Using CP2K at the PBE+D3(BJ) level, the minimum direct gap and ionisation energy were worked out for 13 films that contain indium, as the table shows. All crystal structures had been relaxed beforehand using PBEsol.

| crystal | crystal structure | film | minimum direct gap (eV) | ionisation energy (eV) |
|---|---|---|---|---|
| AlInO3(100) | C2/m | 18.9 Å | 2.591 | 6.7 |
| GaInO3(0001) | R-3 | 18.8 Å | 1.740 | 6.3 |
| In5As2P3(100) | I-4m2 | 4.2 Å | 1.715 | 5.3 |
| Al4InP5(11-20) | R3m | 7.8 Å | 1.594 | 5.8 |
| Ga2InAs3(110) | Cmc2_1 | 8.0 Å | 1.340 | 5.1 |
| Ga2InN3(100) | Cmc2_1 | 14.9 Å | 1.208 | 6.0 |
| InCuSe2(11-20) | P3m1 | 4.1 Å | 1.018 | 5.0 |
| In2SbP(11-20) | R3m | 8.8 Å | 0.960 | 4.8 |
| GaIn2N3(11-20) | P3m1 | 5.1 Å | 0.651 | 5.1 |
| In2SbAs(11-20) | R3m | 6.7 Å | 0.619 | 4.7 |
| AlInAg2Se4(100) | I-4 | 12.0 Å | 0.590 | 5.7 |
| InN(110) | zinc blende | 8.8 Å | 0.539 | 5.2 |
| GaInP2(110) | Pmn2_1 | 3.6 Å | 0.432 | 4.7 |

The minimum direct gap and the ionisation energy tended to go up together in this table. One exception was InCuSe2(11-20) compared with AlInAg2Se4(100). Its minimum direct gap was larger, at 1.018 eV versus 0.590 eV, but its ionisation energy, at 5.0 eV, was lower than the 5.7 eV of AlInAg2Se4(100). Averaged over the 3 crystals that contain aluminium, the minimum direct gap came to 1.592 eV. For the others it was 1.022 eV.